### Sheets that contain sulfur: calculated mean nearest-neighbour distance and electron affinity

Below we give the mean nearest-neighbour distance and electron affinity for 11 sheets that contain sulfur, as calculated with PBE in CP2K 2026.2.

| crystal | mean nearest-neighbour distance (Å) | electron affinity (eV) |
|---|---|---|
| VReS4 | 2.360 | 4.5 |
| VSeS | 2.415 | 5.6 |
| Hf6Te5SeS6 | 2.640 | 4.9 |
| Hf2TeSeS2 | 2.627 | 5.0 |
| ZrSn3S8 | 2.596 | 6.0 |
| Sn3S2O4 | 2.246 | 5.4 |
| ZrTiSe2S2 | 2.512 | 5.5 |
| Sn4TeSe4S3 | 2.705 | 5.4 |
| TiPt2TeSe4S | 2.505 | 4.6 |
| Sn2SeS | 2.673 | 3.4 |
| Sn3Se2S2O2 | 2.385 | 5.1 |

The largest mean nearest-neighbour distance belongs to Sn4TeSe4S3 (2.705 Å) and the smallest mean nearest-neighbour distance to Sn3S2O4 (2.246 Å). The entries do not reveal a consistent dependence of the mean nearest-neighbour distance on the electron affinity.